### Computed density, entropy at 298 K and shear modulus for a set of crystals of the CsCl type

Each of the 9 crystals of the CsCl type in this table has its density, entropy at 298 K and shear modulus from a PET-OMAD-S calculation run in UPET.

\begin{tabular}{lrrr}
\hline
crystal & density (g/cm³) & entropy at 298 K (J/(K·mol of atoms)) & shear modulus (GPa) \\
\hline
BaHg & 8.2 & 59.4 & 14 \\
RbCl & 3.4 & 47.7 & 11 \\
YAg & 7.1 & 45.8 & 28 \\
YCu & 6.3 & 42.5 & 34 \\
LuMg & 6.7 & 40.3 & 24 \\
TaV & 12.6 & 36.8 & 25 \\
ScNi & 5.7 & 34.4 & 47 \\
YAl & 4.3 & 32.6 & 36 \\
TiOs & 13.8 & 28.7 & 119 \\
\hline
\end{tabular}

No other crystal in the table reaches the entropy at 298 K of BaHg, 59.4 J/(K·mol of atoms), and none falls below that of TiOs, 28.7 J/(K·mol of atoms). Sorting the table by entropy at 298 K reveals a broad trend: crystals with a higher entropy at 298 K mostly have a lower shear modulus.

The rule does not hold for every pair. YAg has a higher entropy at 298 K than LuMg (45.8 J/(K·mol of atoms) against 40.3 J/(K·mol of atoms)), yet a higher shear modulus (28 GPa against 24 GPa). YCu and TaV break the pattern as well. At 42.5 J/(K·mol of atoms), YCu has the higher entropy at 298 K of the two, compared with 36.8 J/(K·mol of atoms) for TaV, and its shear modulus is nevertheless higher, at 34 GPa against 25 GPa.